**Calculated work function and net spin moment per atom for films with (111) faces**

Take 6 films with (111) faces. Their work function and net spin moment per atom were worked out with LDA in SIESTA, and that is what the table shows. The geometries used here come from an earlier relaxation with PBEsol.

| crystal | crystal structure | film | work function (eV) | net moment per atom (μB) |
|---|---|---|---|---|
| TiAg3(111) | Cu3Au type | 9.4 Å | 4.4 | 0.5 |
| MgTi2Ag9(111) | – | 7 Å, Ti at the surface | 4.4 | 0.3 |
| FeNi3(111) | Cu3Au type | 8.1 Å | 5.1 | 1.2 |
| Co(111) | fcc | 14.0 Å | 5.2 | 1.6 |
| CoPt3(111) | – | 11 Å, Co at the surface | 5.7 | 0.7 |
| Ni2Ag3Pt3(111) | – | 9 Å, Pt at the surface | 5.9 | 0.2 |

Sorting by net spin moment per atom leaves the work functions scattered, so for this set there is no clear link between them. Co(111) comes out with the largest net spin moment per atom in the table, 1.6 μB, while Ni2Ag3Pt3(111) has the smallest, 0.2 μB. Averaged over the 3 crystals that contain silver, the net spin moment per atom is 0.3 μB. For the remaining ones it is 1.2 μB.